This table gives calculated formation energy and mean nearest-neighbour distance for 9 crystals that contain germanium. All values come from PBE+D3(BJ) calculations that we run in VASP.

| crystal | structure | formation energy (eV/atom) | mean nearest-neighbour distance (Å) |
|---|---|---|---|
| GeSn3Te8 | P2/m | -0.1144 | 2.9835 |
| GeSn4Se10 | P-3m1 | -0.3124 | 2.7029 |
| GeSnSb4Te8 | Cm | -0.1422 | 2.9826 |
| GeSn2Se6 | C2/m | -0.2803 | 2.6508 |
| GeSnAs2 | R3m | 0.1227 | 2.5993 |
| CdGeCl6 | R3 | -0.9876 | 2.3675 |
| Ge2Sn2SeS7 | P3m1 | -0.3754 | 2.5181 |
| SrGeO3 | P6_3mc | -2.2394 | 2.0594 |
| GeO2 | P-3m1 | -1.5687 | 1.9357 |

Crystals with a larger mean nearest-neighbour distance tend to have a higher formation energy as well. GeSn4Se10 does not follow this trend. Its mean nearest-neighbour distance is larger than that of GeSnAs2 (2.7029 Å against 2.5993 Å), but its formation energy is lower (-0.3124 eV/atom against 0.1227 eV/atom). The largest mean nearest-neighbour distance we find is that of GeSn3Te8, 2.9835 Å, and the smallest mean nearest-neighbour distance is that of GeO2, 1.9357 Å.